### Calculated density of states near the Fermi level, band gap and mean nearest-neighbour distance for crystals that contain strontium

Each row is one of 14 crystals that contain strontium. The columns give density of states near the Fermi level, band gap and mean nearest-neighbour distance. Every value was calculated with LDA, using Quantum ESPRESSO 7.5.

| crystal | structure | DOS within 0.2 eV of the Fermi level (states/eV per atom) | band gap (eV) | mean nearest-neighbour distance (Å) |
|---|---|---|---|---|
| SrAlGe | P-6m2 | 0.402 | 0.0 | 2.750 |
| SrPd2Si2 | I4/mmm | 0.559 | 0.0 | 2.601 |
| SrPd2O6 | P-31m | 1.096 | 0.0 | 2.003 |
| SrIr2 | cubic Laves | 0.981 | 0.0 | 2.835 |
| BaSrNb2O6 | Fm-3m | 0.240 | 0.0 | 2.176 |
| SrPtAs | P6_3/mmc | 0.679 | 0.0 | 2.714 |
| SrCu2Si2 | I4/mmm | 0.315 | 0.0 | 2.531 |
| SrFeO3 | cubic perovskite | 0.224 | 0.0 | 2.028 |
| SrAu2Si2 | I4/mmm | 0.304 | 0.0 | 2.617 |
| SrPt2O6 | P-31m | 1.070 | 0.0 | 2.013 |
| Sr2RuPbO6 | I4/m | 0.326 | 0.0 | 2.087 |
| SrRh2P2 | I4/mmm | 0.561 | 0.0 | 2.498 |
| Sr2TiMoO6 | P4/mmm | 0.241 | 0.0 | 2.087 |
| SrFeSO2 | P4/mmm | 0.337 | 0.0 | 2.154 |

The mean nearest-neighbour distance and the density of states near the Fermi level show no clear relation in this table.

Whether each crystal can be made is not shown here. Some are purely hypothetical.